The shear modulus, formation energy and mean nearest-neighbour distance in the following table are calculated values. They were obtained with MACE-MPA-0 in MACE for 13 crystals that contain platinum. Keep in mind that the mean atomic mass is given by the formula. It is not an output of the calculations.

```
crystal	structure	shear modulus (GPa)	mean atomic mass (u)	formation energy (eV/atom)	mean nearest-neighbour distance (Å)
PdPtGe2	P4mm	35.79	112	-0.38	2.550
PdPt5SiGe2	Amm2	36.87	139	-0.50	2.503
PdPt3Te8	R-3	24.95	143	-0.32	2.756
Ti2ZnPt	P4mm	51.14	89	-0.52	2.692
Ni2PdPt3Si3	Amm2	33.96	99	-0.56	2.395
LiAgPtSn	F-43m	17.74	107	-0.44	2.817
MnNi6Pt	P4/mmm	92.11	75	-0.08	2.533
FeNi2Pt	P2/m	94.25	92	-0.14	2.511
Pd5PtSn8	P2/m	23.02	120	-0.45	2.752
Al8CuPtIr2	C222	53.62	72	-0.57	2.579
MnFeCo5Pt	Pmmm	83.22	75	-0.04	2.493
Al3NiPtRh	Amm2	47.18	73	-0.89	2.547
NiPt3Si4	I4mm	67.83	95	-0.55	2.399
```

If you compare the mean atomic mass and the shear modulus column, you will see that a higher mean atomic mass mostly goes with a lower shear modulus. One exception is FeNi2Pt, whose mean atomic mass of 92 u is higher than the 72 u of Al8CuPtIr2, whilst its shear modulus, 94.25 GPa, is higher than 53.62 GPa. A further exception appears when PdPt5SiGe2 is compared with LiAgPtSn. The mean atomic mass of PdPt5SiGe2 is higher, at 139 u versus 107 u, while the shear modulus of PdPt5SiGe2 is higher, at 36.87 GPa versus 17.74 GPa. If you split the table into the 5 crystals that contain palladium and the rest, the mean shear modulus is 30.92 GPa for the first group and 63.39 GPa for the second.

Keep in mind that these results do not show whether every crystal here can actually be made, and some are known only from calculations.